Ionisation energy, minimum direct gap and electron affinity of films with (11-20) faces from calculation

Calculations with PBE in CP2K provided the ionisation energy, minimum direct gap and electron affinity of the 9 films with (11-20) faces listed here.

```
crystal	crystal structure	film	ionisation energy (eV)	minimum direct gap (eV)	electron affinity (eV)
CaTiTeO2(11-20)	P3m1	3.7 Å	4.5	1.7	2.84
KSn2AsBr2(11-20)	P-6m2	6.3 Å	4.5	0.3	4.25
SnPb4Se5(11-20)	R-3m	8.7 Å	4.6	1.0	3.64
Mg2PCl(11-20)	P3m1	5.9 Å	5.2	1.0	4.17
GaAlAs2(11-20)	R3m	6.1 Å	5.2	0.5	4.89
Ca3Se2S(11-20)	P-6m2	4.1 Å	5.3	2.6	2.75
MgZnO2(11-20)	P3m1	4.9 Å	5.7	2.2	3.49
AlN(11-20)	wurtzite	11.0 Å	5.8	2.9	2.90
RbKGeF6(11-20)	P3m1	11.7 Å	7.8	5.2	2.57
```

The minimum direct gap and the ionisation energy tend to rise together: a larger minimum direct gap usually comes with a higher ionisation energy. CaTiTeO2(11-20) does not follow this tendency: its minimum direct gap is larger than that of GaAlAs2(11-20) (1.7 eV compared with 0.5 eV), yet its ionisation energy is lower (4.5 eV compared with 5.2 eV).